The density of states near the Fermi level, formation energy and mean nearest-neighbour distance in the following table are calculated values. They were obtained with PBE in SIESTA for 17 crystals that contain zinc.

```
crystal            DOS within 0.2 eV of the Fermi level (states/eV per atom)  formation energy (eV/atom)  mean nearest-neighbour distance (Å)
Mg2ZnPt3 (R-3m)                                                          0.4                       −0.67                                 2.67
ZnAu (NiAs type)                                                         0.3                        0.00                                 2.69
Zn4GaRe (F-43m)                                                          0.7                        0.25                                 2.62
Ti3Zn5 (P4/mmm)                                                          0.8                       −0.21                                 2.72
Mg4ZnPd (C2/m)                                                           0.3                       −0.30                                 2.78
Ti3Zn (Pmm2)                                                             1.1                       −0.08                                 2.81
Zr3Zn (Pmm2)                                                             1.1                       −0.05                                 3.03
Zn2AsBr (R-3m)                                                           0.2                       −0.35                                 2.67
ZnCuO2 (C2/m)                                                            0.6                       −0.93                                 2.14
ZnGaAgPt (F-43m)                                                         0.3                       −0.21                                 2.74
LiZn (Fd-3m)                                                             0.3                       −0.21                                 2.64
ZnSiAs2 (R3m)                                                            0.1                       −0.05                                 2.40
ZnCuO2 (P3m1)                                                            0.7                       −0.93                                 1.97
Zn3Ga2Pt3 (Pmm2)                                                         0.4                       −0.40                                 2.65
ZnBi3N (Pm-3m)                                                           0.5                        0.58                                 2.71
Li4Zn2SnPb (R-3m)                                                        0.3                       −0.24                                 2.79
Zn4CuAs3 (P-6m2)                                                         0.3                        0.13                                 2.63
```

The mean nearest-neighbour distance ranges from 1.97 Å for ZnCuO2 (P3m1) to 3.03 Å for Zr3Zn. The formation energy and the mean nearest-neighbour distance vary here without any evident relation to each other.